## Calculated density, formation energy and mean nearest-neighbour distance of crystals of space group P3m1

The table lists the density, formation energy and mean nearest-neighbour distance of 10 crystals of space group P3m1, as calculated with SevenNet-l3i5 in SevenNet 0.13.0.

| crystal | density (g/cm³) | formation energy (eV/atom) | mean nearest-neighbour distance (Å) |
|---|---|---|---|
| AlGa3Sb3As | 5.0 | -0.17 | 2.61 |
| Si7Sn9 | 4.6 | 0.18 | 2.61 |
| Zr3Si5C8 | 4.1 | 0.02 | 1.95 |
| Al3InN4 | 4.4 | -0.98 | 1.93 |
| GaInBN3 | 5.9 | -0.05 | 1.79 |
| GaAlP2 | 3.2 | -0.53 | 2.38 |
| GaIn2SbP2 | 4.8 | -0.16 | 2.54 |
| Al2GaP3 | 2.9 | -0.57 | 2.37 |
| Ta2WMoP4 | 10.4 | -0.80 | 2.49 |
| GaAgSO | 5.6 | -0.55 | 2.17 |

The highest formation energy in the table is found for Si7Sn9 (0.18 eV/atom), the lowest for Al3InN4 (-0.98 eV/atom). The formation energy cannot be told from the mean nearest-neighbour distance here, since no clear relation between the two is found. Although the mean nearest-neighbour distance is nearly the same for Zr3Si5C8 (1.95 Å) and Al3InN4 (1.93 Å), their formation energy is not: 0.02 eV/atom for Zr3Si5C8, -0.98 eV/atom for Al3InN4.